### Calculated mean nearest-neighbour distance, density and formation energy of crystals that contain hydrogen

This table collects 8 crystals that contain hydrogen together with their mean nearest-neighbour distance, density and formation energy. The values come from calculations with SevenNet-l3i5, run in SevenNet 0.13.0.

```
crystal                structure  mean nearest-neighbour distance (Å)  density (g/cm³)  formation energy (eV/atom)
BeH2                      P3_121                                1.433              0.8                     -0.0366
CoH3                        R-3c                                1.602              4.9                      0.2981
ZrCoH3                      Cmcm                                1.749              6.4                     -0.3959
CaNiH3          cubic perovskite                                1.910              3.9                     -0.4548
TiH2                      I4/mmm                                1.916              3.8                     -0.4897
BaNa2Sr3Li2H12             P-4m2                                2.093              3.1                     -0.3706
HgHF                      P4/nmm                                2.228              9.9                     -0.4235
SrHF                      P4/nmm                                2.520              3.6                     -2.2055
```

Crystals with a larger mean nearest-neighbour distance mostly have a lower formation energy. The trend is not followed by BaNa2Sr3Li2H12 and CaNiH3. The mean nearest-neighbour distance of BaNa2Sr3Li2H12 is larger (2.093 Å, against 1.910 Å for CaNiH3), while the formation energy of BaNa2Sr3Li2H12, at -0.3706 eV/atom, is higher than the -0.4548 eV/atom of CaNiH3. Of all the crystals in the table, CoH3 has the highest formation energy, 0.2981 eV/atom, and SrHF has the lowest, -2.2055 eV/atom.